## Computed density and formation energy of crystals that contain antimony

I ran PET-MAD-S 1.6 calculations in UPET for 13 crystals that contain antimony, and the table gives the density and formation energy that came out of them. The mean atomic mass is given by the formula and does not depend on the calculations.

| crystal | mean atomic mass (u) | density (g/cm³) | formation energy (eV/atom) |
|---|---|---|---|
| Al2In4Sb5P (P3m1) | 96.1 | 5.073 | -0.2391 |
| La4BiSb (I4mm) | 147.7 | 7.333 | -0.9943 |
| Na3SbS4 (I-43m) | 39.9 | 2.891 | -0.9607 |
| Al3InSb4 (Pmm2) | 85.4 | 4.824 | 0.0467 |
| V3BiSb (R-3m) | 96.7 | 8.776 | -0.0304 |
| Ga2In4Sb3P3 (P3m1) | 88.1 | 5.178 | -0.2066 |
| AlGa7Sb4As4 (P3m1) | 81.4 | 5.212 | -0.2997 |
| Ga4SbAsP2 (Pmm2) | 67.2 | 4.882 | -0.3831 |
| CuPdSnSb (P3m1) | 102.6 | 8.651 | -0.2344 |
| Tl3SbS4 (I-43m) | 107.9 | 6.151 | -0.4164 |
| Cs4Ag2BiSb (Amm2) | 134.8 | 5.215 | -0.4710 |
| GaInSbP (Cm) | 84.3 | 5.135 | -0.2343 |
| Al2GaInSbAs5 (Cm) | 73.5 | 4.805 | -0.2810 |

The highest formation energy in the table belongs to Al3InSb4, at 0.0467 eV/atom, and the lowest to La4BiSb, at -0.9943 eV/atom. There is no clear tendency linking the mean atomic masses and the formation energies of these crystals. The mean formation energy is -0.1829 eV/atom for the 5 crystals that contain indium and -0.4738 eV/atom for all other crystals here.